This entry collects mean nearest-neighbour distance and surface energy for 10 films that contain carbon. None of the values is measured: I calculated all of them in UPET with PET-OMat-S.

```
crystal        crystal structure    film  mean nearest-neighbour distance (Å)  surface energy (J/m²)
Si2CN4(100)                 Aea2  13.8 Å                                1.491                  1.203
Al2CO(010)                  Ima2   7.8 Å                                1.872                  1.320
Si5GeC2(010)                  Cm   7.1 Å                                1.888                  1.040
SiSnC2(11-20)               P3m1   5.0 Å                                1.907                  1.735
Ti8CN3(100)                 Cmmm   3.5 Å                                2.045                  2.251
Nb2CN(10-10)                R-3m   3.6 Å                                2.081                  2.210
TaMoCN(11-20)               P3m1   8.8 Å                                2.100                  2.128
Ta2C(10-10)            CdI2 type  10.8 Å                                2.159                  3.234
Hf4NbC5(110)              I4/mmm   4.6 Å                                2.203                  1.679
Ta2AlC(11-20)           P6_3/mmc   7.7 Å                                2.288                  2.641
```

The mean nearest-neighbour distance ranges from 1.491 Å for Si2CN4(100) to 2.288 Å for Ta2AlC(11-20). I see a general tendency for the mean nearest-neighbour distance to be larger in crystals whose surface energy is higher. Ti8CN3(100) has a higher surface energy than Hf4NbC5(110) (2.251 J/m² against 1.679 J/m²), yet its mean nearest-neighbour distance is smaller: 2.045 Å against 2.203 Å.